Here we compare 9 crystals of space group Pmmn. For each, the table gives the transverse speed of sound, bulk modulus and Young's modulus. These were calculated with PET-OMAD-S, using UPET.

```
crystal  transverse speed of sound (km/s)  bulk modulus (GPa)  Young's modulus (GPa)
V2O5                                  2.8               48.81                     67
AlCu                                  3.0              112.68                    136
Ag2PdSn                               1.7              116.19                     87
AlNi                                  3.2              153.13                    164
Nb2O5                                 3.3              154.68                    135
WMoSi4                                4.5              208.16                    389
ZrTiC2                                5.1              229.44                    384
HfTiN2                                3.9              262.02                    382
RuC2                                  4.5              270.69                    367
```

- Crystals with a higher Young's modulus mostly have a higher transverse speed of sound as well. This is a tendency, not a strict rule.
- An exception appears with AlCu and Nb2O5. Of the two, AlCu has the higher Young's modulus: 136 GPa versus 135 GPa. Its transverse speed of sound, however, is lower: 3.0 km/s versus 3.3 km/s.
- The highest Young's modulus in the table is that of WMoSi4. The lowest is that of V2O5.